Calculated density, formation energy and volume per atom of crystals that contain titanium

Calculations with PET-OMat-S in UPET were performed for 14 crystals that contain titanium, and the resulting density, formation energy and volume per atom are collected in the table below. The mean atomic mass is determined by the formula alone and does not come from the calculations.

```
crystal              mean atomic mass (u)  density (g/cm³)  formation energy (eV/atom)  volume per atom (Å³)
Ti8N5 (P-4m2)                          35              4.9                     -1.4740                11.696
Ti3V2CN4 (R-3m)                        31              5.6                     -1.3674                 9.351
Ti2Ta2CN (Cmm2)                        81             10.0                     -0.8759                13.335
TiTa3C4 (Pmmm)                         80             12.0                     -0.7420                11.006
HfTiGe2 (Pmma)                         93              8.8                     -0.4627                17.598
HfTi4Ta3Si8 (Pmm2)                     71              7.5                     -0.4125                15.746
TiMoSi4 (Amm2)                         43              5.0                     -0.3567                14.171
TiTa4Al18W (Cmmm)                      60              6.3                     -0.3044                15.822
Ti3NbMn4 (C2/m)                        57              7.0                     -0.2633                13.574
TiZn2 (cubic Laves)                    60              6.5                     -0.2014                15.176
TiTaAl4 (F222)                         56              5.6                     -0.1565                16.610
TiAl3Cu (P3m1)                         38              3.8                     -0.1389                16.649
TiMo5 (P2/m)                           88              9.3                     -0.0853                15.780
ScTi4Ta (F-43m)                        70              6.2                      0.2565                18.694
```

A larger volume per atom tends to go with a higher formation energy in this table. This does not hold for HfTiGe2 and TiZn2. The volume per atom of HfTiGe2 is larger (17.598 Å³ against 15.176 Å³), but its formation energy is lower (-0.4627 eV/atom against -0.2014 eV/atom). The mean volume per atom is 11.231 Å³ among the 3 crystals that contain carbon and 15.592 Å³ among those that do not. Calculations of this kind do not show whether all of these crystals can be made, and some of them exist only on paper.